The table below lists the mean nearest-neighbour distance and surface energy of 10 films that contain carbon, all calculated with r2SCAN in VASP.

```
crystal,crystal structure,film,mean nearest-neighbour distance (Å),surface energy (J/m²)
CN(010),Pnnm,15.8 Å,1.42,2.2
GeC5(11-20),P3m1,4.1 Å,1.53,1.5
SrC2(110),I4/mmm,5.8 Å,1.76,0.4
CsCSN(100),Pnma,7.9 Å,1.80,0.1
Si3C(11-20),P3m1,8.5 Å,1.98,0.9
Mo6C5(110),C2/m,4.4 Å,2.02,2.3
Ti2Mo2CN(010),Imm2,4.2 Å,2.05,2.0
HfNbC2(11-20),P-6m2,4.8 Å,2.11,3.5
TiTaC2(110),P4/mmm,6.6 Å,2.15,1.7
Si3Ge4C(11-20),P3m1,3.7 Å,2.15,0.6
```

We see no clear connection between the surface energy and the mean nearest-neighbour distance across these crystals. The surface energy spans from 0.1 J/m² for CsCSN(100) up to 3.5 J/m² for HfNbC2(11-20).